# Densities of states near the Fermi level for a set of crystals that contain tin

For 9 crystals that contain tin, the densities of states near the Fermi level were calculated with VASP 6.6.1 at the r2SCAN level and are given in the table. The crystal structures had been relaxed with PBEsol before these calculations. Unlike the other columns, the mean atomic mass is not calculated but taken from the formula.

```
crystal,DOS within 0.2 eV of the Fermi level (states/eV per atom),mean atomic mass (u)
Mg2CdSnS4 (P4/mmm),0.059,51.0
Si2GeSnN4 (I-4),0.107,37.9
Si3Sn2Pb2C3 (R3m),0.206,77.2
InAuPdSn (P3m1),0.477,134.2
MnSn2 (I4/mcm),0.456,97.5
GeSn3 (C2/m),0.412,107.2
PdSn4 (Ccce),0.319,116.3
Sr2IrSnO6 (P4/mmm),0.219,58.2
Al2SnPbO6 (Fm-3m),0.391,47.6
```

The highest density of states near the Fermi level in the table is that of InAuPdSn, 0.477 states/eV per atom, and the lowest is that of Mg2CdSnS4, 0.059 states/eV per atom. The density of states near the Fermi level and the mean atomic mass tend to increase together: crystals with a higher density of states near the Fermi level mostly have a higher mean atomic mass. The trend is broken by Al2SnPbO6 and Si3Sn2Pb2C3. With 0.391 states/eV per atom, Al2SnPbO6 has a higher density of states near the Fermi level than Si3Sn2Pb2C3 with 0.206 states/eV per atom, but the mean atomic mass of Al2SnPbO6 (47.6 u) is lower than that of Si3Sn2Pb2C3 (77.2 u). MnSn2 and PdSn4 form another exception. Although MnSn2 has a higher density of states near the Fermi level than PdSn4 (0.456 states/eV per atom and 0.319 states/eV per atom), the mean atomic mass of MnSn2 (97.5 u) is lower than that of PdSn4 (116.3 u).